I calculated the density of states near the Fermi level, minimum optical phonon frequency and Fermi velocity for 9 crystals of two elements with HSE06, using the unnamed code, and put the results in the table below. Mean atomic mass is just worked out from the formula, so it isn't a computed result like the other columns.

| crystal | structure | DOS within 0.2 eV of the Fermi level (states/eV per atom) | mean atomic mass (u) | min. optical phonon at Γ (cm⁻¹) | mean Fermi velocity (×10⁵ m/s) |
|---|---|---|---|---|---|
| MgZr3 | I4/mmm | 0.58 | 74 | 74.01 | 2.81 |
| NbAu2 | P6/mmm | 0.22 | 162 | 55.59 | 7.54 |
| PdSi2 | fluorite | 0.25 | 54 | 250.87 | 8.96 |
| NbSe | NiAs type | 0.60 | 86 | 134.76 | 5.88 |
| Cu2Ru | CdI2 type | 0.50 | 76 | 100.29 | 6.28 |
| NbRh3 | Cu3Au type | 0.36 | 100 | 149.04 | 6.91 |
| Zn2Sn | antifluorite | 0.21 | 83 | 110.30 | 12.35 |
| Ni3Ge | Cu3Au type | 0.35 | 62 | 157.62 | 1.89 |
| NbTe | NiAs type | 0.57 | 110 | 118.17 | 5.49 |

At the top end for density of states near the Fermi level is NbSe with 0.60 states/eV per atom. At the bottom is Zn2Sn with 0.21 states/eV per atom. The density of states near the Fermi level and the Fermi velocity tend to move in opposite directions here. Where the density of states near the Fermi level is higher, the Fermi velocity is usually lower. NbSe and Ni3Ge go against it. The density of states near the Fermi level of NbSe is higher than that of Ni3Ge (0.60 states/eV per atom and 0.35 states/eV per atom), but the Fermi velocity of NbSe is higher: 5.88 ×10⁵ m/s compared with 1.89 ×10⁵ m/s.